Minimum optical phonon frequency, density and maximum zone-centre phonon frequency without LO shift for a set of crystals of space group Pmmm

This table covers 12 crystals of space group Pmmm. For each, it gives the minimum optical phonon frequency, density and maximum zone-centre phonon frequency without LO shift, calculated with LDA in CP2K.

```
crystal	min. optical phonon at Γ (cm⁻¹)	density (g/cm³)	max. phonon at Γ, no LO shift (cm⁻¹)
ZrAlB4	157.30	4.9	959.1
Sc3AlN4	130.30	4.4	699.4
Sc2AlInN4	42.16	5.6	668.5
Mg3ZnF8	63.90	3.7	531.9
Ti3MoSi4	49.81	5.3	413.7
Ti2SiGe	81.69	5.6	377.4
AlGaCu	58.59	5.7	339.4
Hg3SiTe	27.08	10.5	276.9
Cd3SiTe	15.44	6.8	274.5
GaCdCu	52.62	7.9	246.7
Pb4TeSe2S	-52.84	8.6	179.5
Sn3Sb	18.46	7.3	127.6
```

- The highest density in the table belongs to Hg3SiTe (10.5 g/cm³). The lowest density belongs to Mg3ZnF8 (3.7 g/cm³).
- A trend links the two properties. When the density is higher, the maximum zone-centre phonon frequency without LO shift is usually lower.
- Compare Hg3SiTe with Sn3Sb. The density of Hg3SiTe is higher, at 10.5 g/cm³ against 7.3 g/cm³. But its maximum zone-centre phonon frequency without LO shift is higher, at 276.9 cm⁻¹ against 127.6 cm⁻¹.
- For the 3 crystals that contain tellurium, the density averages 8.6 g/cm³. The remaining crystals average 5.6 g/cm³.

The table lists phonon frequencies. A negative value stands for an imaginary frequency. Such a mode shows that the structure is unstable in this form.